Using the unnamed code at the r2SCAN level, we calculated the distance to the site's neighbours, substitution energy and gap between filled and empty levels of 8 point defects in crystals that contain lithium. The table summarizes the results.

| crystal | crystal structure | defect | mean distance to neighbours (Å) | substitution energy (eV) | gap between filled and empty levels (eV) |
|---|---|---|---|---|---|
| Li7TaO6 | R3 | Se-doped, cell of 56 atoms | 2.383 | 4.332 | 3.9 |
| LiTaO3 | R3c | B-doped, cell of 40 atoms | 2.155 | 4.545 | 0.0 |
| LiCl | rock salt | Ag-doped, cell of 54 atoms | 2.688 | 3.108 | 5.1 |
| LiNbO2 | P6_3/mmc | N-doped, cell of 32 atoms | 2.096 | 3.245 | 0.0 |
| LiAl10CuO16 | P2/m | Zn-doped, cell of 28 atoms | 1.939 | 2.977 | 0.9 |
| LiH | rock salt | Mn-doped, cell of 54 atoms | 1.755 | 1.848 | 1.4 |
| LiScS2 | R-3m | O-doped, cell of 52 atoms | 2.596 | −1.913 | 2.0 |
| LiNbO3 | R-3 | Se-doped, cell of 40 atoms | 2.546 | 4.440 | 2.9 |

In most cases, the distance to the site's neighbours is larger where the gap between filled and empty levels is larger. The trend does not hold for Mn-doped LiH and B-doped LiTaO3. Although the gap between filled and empty levels of Mn-doped LiH is larger (1.4 eV versus 0.0 eV), its distance to the site's neighbours, 1.755 Å, is smaller than that of B-doped LiTaO3, 2.155 Å.

Only neutral defects are treated, with energies computed for exchange of atoms with the pure elements.